For each of 6 films that contain selenium, the table records the electron affinity, ionisation energy and minimum direct gap as calculated with WC in PySCF. Before these calculations, the structures were relaxed with PBEsol.

```
crystal          crystal structure                     film  electron affinity (eV)  ionisation energy (eV)  minimum direct gap (eV)
InAgSe2(100)                P4/nmm                    7.9 Å                     4.5                    4.62                    0.354
GeSnTeSe(11-20)                R3m                    8.4 Å                     4.1                    4.65                    0.721
BaSe(001)                rock salt                    6.6 Å                     2.1                    4.23                    2.090
Pb5TeSe4(100)                 C2/m                   12.6 Å                     4.0                    4.56                    0.597
Hg3SeS2(110)                     –  12 Å, Se at the surface                     4.9                    5.26                    0.354
CsKSe(110)            half-Heusler                   11.3 Å                     1.4                    3.15                    1.786
```

There is a general tendency for the electron affinity to be smaller in crystals with a larger minimum direct gap. One exception is GeSnTeSe(11-20): its minimum direct gap of 0.721 eV is larger than the 0.597 eV of Pb5TeSe4(100), but its electron affinity, 4.1 eV, is larger than that of Pb5TeSe4(100), 4.0 eV.